Listed below are 20 crystals that contain germanium. For each, the maximum zone-centre phonon frequency without LO shift and minimum direct gap were calculated with LDA, using CP2K 2026.2.

\begin{tabular}{lrrr}
\hline
crystal & structure & max. phonon at Γ, no LO shift (cm⁻¹) & minimum direct gap (eV) \\
\hline
RbGeBr3 & cubic perovskite & 93 & 0.196 \\
GeSnTeSe & R3m & 173 & 0.273 \\
GeBi2Te2Se2 & R3m & 188 & 0.210 \\
ScGeBiTe4 & R3m & 236 & 0.664 \\
Si3Ge5Sn2 & Imm2 & 400 & 0.377 \\
SiGe5 & I-4m2 & 402 & 0.528 \\
Si3Ge5 & P-43m & 409 & 0.489 \\
SiGe & zinc blende & 416 & 2.133 \\
Si2Ge & I-4m2 & 488 & 0.544 \\
SiGe & Pmma & 492 & 0.537 \\
SiGe & P2\_1/m & 496 & 0.598 \\
Si3Ge & P-4m2 & 497 & 0.597 \\
Si5Ge & I-4m2 & 506 & 0.558 \\
Si7Ge & Pm & 508 & 0.347 \\
Si2Ge & C2/m & 510 & 1.030 \\
GeO & P4/nmm & 512 & 1.653 \\
MgGeO3 & P4mm & 758 & 2.675 \\
ZrGeO4 & I4\_1/a & 777 & 4.163 \\
GeO2 & rutile & 838 & 1.980 \\
ZrTiGe2O6 & P4/mmm & 842 & 1.447 \\
\hline
\end{tabular}

Among these crystals, the maximum zone-centre phonon frequency without LO shift is highest for ZrTiGe2O6 (842 cm⁻¹). It is lowest for RbGeBr3 (93 cm⁻¹). Crystals with a larger minimum direct gap mostly have a higher maximum zone-centre phonon frequency without LO shift as well. This is a tendency, and exceptions occur. ScGeBiTe4 and Si7Ge form an exception. The minimum direct gap of ScGeBiTe4 is 0.664 eV, against 0.347 eV for Si7Ge. The maximum zone-centre phonon frequency without LO shift of ScGeBiTe4 is 236 cm⁻¹, which is lower than the 508 cm⁻¹ of Si7Ge. The mean maximum zone-centre phonon frequency without LO shift is 745 cm⁻¹ for the 5 crystals that contain oxygen. It is 388 cm⁻¹ for the remaining crystals.